The Fermi velocities given here for 9 crystals of space group R3m were obtained by calculation, with LDA as the method and FLEUR MaX-R8.1 as the code. The structures used here were relaxed beforehand with r2SCAN, a separate method from the one used for the properties. The mean atomic mass listed here is derived from the formula, not computed by the workflow.

| crystal | mean Fermi velocity (×10⁵ m/s) | mean atomic mass (u) |
|---|---|---|
| MgSnBi2 | 4.1 | 140 |
| Hf2InC | 6.1 | 121 |
| HfWCN | 6.4 | 97 |
| SiGeSn2 | 5.1 | 85 |
| TaMoSiC | 3.7 | 79 |
| VWCO | 4.2 | 66 |
| VWCN | 4.5 | 65 |
| TiMoCN | 5.2 | 42 |
| TiVCN | 4.2 | 31 |

Sorting the table by mean atomic mass does not bring the Fermi velocity into any recognisable order. The highest Fermi velocity in this set belongs to HfWCN (6.4 ×10⁵ m/s), and the lowest Fermi velocity belongs to TaMoSiC (3.7 ×10⁵ m/s). For the 3 entries that contain vanadium, the Fermi velocity averages 4.3 ×10⁵ m/s, compared with 5.1 ×10⁵ m/s for all other entries.